### Results for point defects in crystals that contain niobium: gap between filled and empty levels and change in volume per atom

For 10 point defects in crystals that contain niobium, gap between filled and empty levels and change in volume per atom were calculated with PBEsol in the unnamed code and are tabulated below.

```
crystal     crystal structure                      defect  gap between filled and empty levels (eV)  change in volume (%)
NbTl3S4                 I-43m                    16.7% Hg                                      0.00                -3.124
NbAu3Te4                P-43m  As-doped, cell of 32 atoms                                      0.00                -0.730
NbN                    I4_1md  Ti-doped, cell of 36 atoms                                      0.00                -0.698
LiNb3O8                  Cmcm  Pb-doped, cell of 48 atoms                                      0.00                -0.657
NbGa2SbO8                  Cm  Si-doped, cell of 48 atoms                                      0.00                -0.561
Ca2NbBiO6                Amm2  Pb-doped, cell of 40 atoms                                      3.01                -0.487
Nb2O5                    C2/c  Sb-doped, cell of 42 atoms                                      2.65                -0.219
NbGaO4                   C2/m                      25% Zn                                      0.04                 0.915
Cs2NbCuSe4               Fddd                      25% Zn                                      0.05                 0.989
YNbO4                    C2/c                     12.5% N                                      0.24                 1.134
```

A larger change in volume per atom mostly goes with a larger gap between filled and empty levels. Compared with Pb-doped Ca2NbBiO6, Cs2NbCuSe4 with 25% Zn has a larger change in volume per atom (0.989 %, -0.487 %) and still a smaller gap between filled and empty levels (0.05 eV, 3.01 eV).